Computed values for crystals that contain lanthanum: density and volume per atom

For 18 crystals that contain lanthanum, the density and volume per atom were calculated with r2SCAN, using VASP 6.6.1, and are collected in the table below. Do not count the mean atomic mass among the results. You can work it out from the formula.

| crystal | structure | mean atomic mass (u) | density (g/cm³) | volume per atom (Å³) |
|---|---|---|---|---|
| La4BiSbO4 | P4/nmm | 95.04 | 6.762 | 23.34 |
| LaY5Al2O12 | Cm | 41.47 | 5.123 | 13.44 |
| LaLuRu6Si4 | P6/mmm | 86.05 | 8.819 | 16.20 |
| La2In3Pt3 | Amm2 | 150.94 | 10.729 | 23.36 |
| La3InN | Pm-3m | 109.11 | 6.687 | 27.09 |
| La2In8Rh | P4/mmm | 118.12 | 7.763 | 25.27 |
| La3ScN | Pm-3m | 95.14 | 5.685 | 27.79 |
| LaSc2AlN4 | I-4m2 | 38.98 | 5.047 | 12.82 |
| La2H2C | I-4m2 | 58.37 | 3.680 | 26.33 |
| LaTiSnO6 | I-4 | 44.61 | 5.463 | 13.56 |
| LaB2ClO4 | P-1 | 32.50 | 3.988 | 13.53 |
| La4PdO8 | Cmmm | 60.77 | 7.051 | 14.31 |
| LaSCl | P4/nmm | 68.81 | 4.151 | 27.52 |
| NaLaHf2O6 | Fm-3m | 61.49 | 7.541 | 13.54 |
| LaIn4Bi3O12 | Pm | 70.86 | 8.476 | 13.88 |
| LaFe2BiO6 | R-3 | 55.56 | 6.157 | 14.98 |
| LaAl2Bi5O12 | Cm | 71.49 | 7.877 | 15.07 |
| La3Y3Nb2O14 | Pm | 49.69 | 5.897 | 13.99 |

For La2In3Pt3 the density is 10.729 g/cm³. No crystal in the table goes above that. For La2H2C it is 3.680 g/cm³, and none goes below. The density and the mean atomic mass tend to rise together in this table. A crystal with a higher density will most often have a higher mean atomic mass. A few may break the pattern. The trend does not hold for every pair. Compare NaLaHf2O6 with La3ScN. The density of NaLaHf2O6 is 7.541 g/cm³, that of La3ScN is 5.685 g/cm³. But the mean atomic mass of NaLaHf2O6 is lower, at 61.49 u against 95.14 u. The lower density of La3ScN comes from roomier packing alone. Its volume per atom is 27.79 Å³, against 13.54 Å³ for NaLaHf2O6. This outweighs its heavier atoms. Split the table in two. The 4 crystals that contain indium have a mean density of 8.414 g/cm³. The others have a mean of 5.946 g/cm³.

Calculations of this kind do not tell us whether all of these crystals can be made. Some exist only on paper.